### Values of distance to the site's neighbours, substitution energy and maximum gap near the Fermi level in a set of point defects in crystals that contain zirconium

The table lists the distance to the site's neighbours, substitution energy and maximum gap near the Fermi level of 14 point defects in crystals that contain zirconium, calculated with r2SCAN in the unnamed plane-wave code.

| crystal | crystal structure | defect | mean distance to neighbours (Å) | substitution energy (eV) | max. gap near the Fermi level (eV) |
|---|---|---|---|---|---|
| ZrTiP2Cl2 | – | Bi-doped, sheet, cell of 36 atoms | 2.946 | 3.002 | 0.66 |
| ZrSe2 | P2_1/c | As-doped, cell of 24 atoms | 2.779 | 1.939 | 0.43 |
| LiZrAlPd | F-43m | Hf-doped, cell of 32 atoms | 2.732 | 0.159 | 0.89 |
| Zr3Hf2S10 | – | Se-doped, sheet, cell of 30 atoms | 2.687 | 0.398 | 1.52 |
| Zr2InPd2Sb | I-42d | Co-doped, cell of 24 atoms | 2.659 | 1.178 | 0.61 |
| ZrSiC2 | P6_3mc | La-doped, cell of 32 atoms | 2.356 | 3.000 | 0.37 |
| ZrO2 | rutile | La-doped, cell of 24 atoms | 2.349 | 3.684 | 4.13 |
| ZrHfSiGeO8 | I-4 | Nb-doped, cell of 48 atoms | 2.185 | 3.513 | 2.85 |
| ZrHf3O8 | P-42m | In-doped, cell of 48 atoms | 2.101 | 8.252 | 4.89 |
| ZrTiO4 | Pmc2_1 | N-doped, cell of 24 atoms | 2.083 | 5.643 | 1.98 |
| Li2ZrTeO6 | R3 | Cu-doped, cell of 40 atoms | 1.969 | 3.519 | 1.31 |
| ZrTi2Pb3O9 | Cmm2 | Ta-doped, cell of 30 atoms | 1.860 | 1.337 | 2.80 |
| ZrHfSi2O8 | I-4m2 | B-doped, cell of 48 atoms | 1.482 | 4.262 | 4.80 |
| ZrSiO4 | I4_1/amd | B-doped, cell of 48 atoms | 1.481 | 4.231 | 4.70 |

The maximum gap near the Fermi level is usually smaller where the distance to the site's neighbours is larger. Exceptions exist. One is La-doped ZrO2, whose distance to the site's neighbours of 2.349 Å is larger than the 1.969 Å of Cu-doped Li2ZrTeO6, while its maximum gap near the Fermi level of 4.13 eV is larger than the 1.31 eV of Cu-doped Li2ZrTeO6. Values of maximum gap near the Fermi level range from 0.37 eV for La-doped ZrSiC2 to 4.89 eV for In-doped ZrHf3O8. Averaged over the 8 crystals that contain oxygen, the maximum gap near the Fermi level is 3.43 eV, against 0.75 eV for the rest. In-doped ZrHf3O8 and N-doped ZrTiO4 have nearly the same distance to the site's neighbours, 2.101 Å and 2.083 Å, but their maximum gap near the Fermi level differs clearly, 4.89 eV against 1.98 eV. All defects are treated as neutral. Their energies are given for exchange of atoms with the pure elements.